For 20 crystals that contain platinum, the Poisson's ratio, Young's modulus and formation energy were calculated with MACE-MPA-0, using MACE 0.3.16. The table collects the results.

\begin{tabular}{lrrrr}
\hline
crystal & structure & Poisson's ratio & Young's modulus (GPa) & formation energy (eV/atom) \\
\hline
Co3Ni3PtW & P-4m2 & 0.281 & 286.15 & -0.0539 \\
TiCoPtRu & Pmmm & 0.294 & 273.14 & -0.4933 \\
MnCo2Ni4Pt & I4/mmm & 0.281 & 263.78 & -0.0561 \\
TiFeNi3Pt3 & P-4m2 & 0.307 & 256.29 & -0.4619 \\
MnPdPtRu & Pmmm & 0.292 & 247.99 & -0.0851 \\
Al8Co4Ni2PtRh & I4/mmm & 0.299 & 226.22 & -0.7163 \\
Fe2NiPt & Cmmm & 0.311 & 221.74 & -0.1265 \\
CoNiPt2 & Pmm2 & 0.342 & 220.07 & -0.0594 \\
FeNi2Pt & Cmmm & 0.324 & 219.79 & -0.0942 \\
Al4CoPtIr2 & Cmmm & 0.343 & 207.24 & -0.8469 \\
Fe3NiCuPt & Pm & 0.334 & 168.34 & -0.0005 \\
NiPtSiGe & P2\_1/m & 0.328 & 150.99 & -0.4945 \\
ZrPtGe2 & Pmma & 0.329 & 126.66 & -0.6147 \\
CrFe3NiPt & Pm & 0.365 & 125.03 & 0.0267 \\
PtRuW6 & P4/mmm & 0.431 & 113.13 & 0.1186 \\
Pt6Si2Ge & P31m & 0.396 & 112.68 & -0.5144 \\
Mg2AgPt & P4/mmm & 0.315 & 86.96 & -0.5684 \\
Pd5PtSn8 & P2/m & 0.375 & 63.30 & -0.4493 \\
PtRhPb4 & Cmme & 0.370 & 55.85 & -0.1082 \\
Ga3In5Pt4 & P-43m & 0.399 & 51.08 & -0.4954 \\
\hline
\end{tabular}

Sorting by Young's modulus leaves the formation energy without a recognisable pattern.